Computed minimum direct gaps for crystals that contain oxygen

Calculated with PBEsol in VASP 6.6.1, the minimum direct gaps of 10 crystals that contain oxygen are collected in the table below. Relaxation of the crystal structures had been done beforehand with PBE. The mean atomic mass is not a calculated result but follows from the formula.

\begin{tabular}{lrr}
\hline
crystal & minimum direct gap (eV) & mean atomic mass (u) \\
\hline
MgZn3CdO5 (R3m) & 0.29 & 41.28 \\
Mg4As2O9 (P-3) & 1.45 & 26.07 \\
TiSnPb2O6 (P4/mmm) & 1.81 & 67.70 \\
TaBrO2 (P4/mmm) & 1.93 & 73.21 \\
PbZrO3 (Amm2) & 2.83 & 69.28 \\
TeO2 (P2\_12\_12\_1) & 3.02 & 53.20 \\
SrZr2PbO6 (Pmm2) & 3.28 & 57.33 \\
Lu4NbAlO10 (Cc) & 3.54 & 61.23 \\
Ti2GeO6 (C222) & 3.65 & 29.37 \\
LiAlO2 (R-3m) & 6.16 & 16.48 \\
\hline
\end{tabular}

Among these crystals, LiAlO2 has the largest minimum direct gap, at 6.16 eV, while MgZn3CdO5 has the smallest, at 0.29 eV. Between the mean atomic mass and the minimum direct gap, no clear relation can be seen in these results.

It remains open from calculations of this kind whether all these crystals can be made, since some exist only on paper.